**Table of densities of states near the Fermi level for crystals that contain silicon**

In the table, 12 crystals that contain silicon are listed together with their densities of states near the Fermi level, obtained from PBEsol calculations performed in SIESTA. All structures were relaxed beforehand with r2SCAN, and these geometries were kept for the present calculations. The column of mean atomic mass is given for reference and follows from the formula alone.

```
crystal            mean atomic mass (u)  DOS within 0.2 eV of the Fermi level (states/eV per atom)
TaMoSiC (R3m)                     79.25                                                       0.81
NbMoSiC (R3m)                     57.24                                                       0.87
CoNiRuSi6 (Imm2)                  43.02                                                       0.34
Ni2MoSi3 (R3m)                    49.60                                                       0.47
WMo2Si5Ge (Cm)                    65.42                                                       0.09
PtSi (Pnma)                      111.58                                                       0.24
LuOs2Si2 (I4/mmm)                122.32                                                       0.58
ZrTi3Si3Ge (Pm)                   48.96                                                       0.31
NbMo2Si5Ge (Cm)                   55.32                                                       0.31
Mo2SiGe (Cmmm)                    73.15                                                       0.84
Ti4Si3Ge (Fmmm)                   43.54                                                       0.60
V2CoNi2Si4 (P3m1)                 43.39                                                       0.58
```

The lowest density of states near the Fermi level was calculated for WMo2Si5Ge, 0.09 states/eV per atom, whereas NbMoSiC reaches the highest density of states near the Fermi level in the set, 0.87 states/eV per atom. No clear relation between mean atomic mass and density of states near the Fermi level is apparent in this table.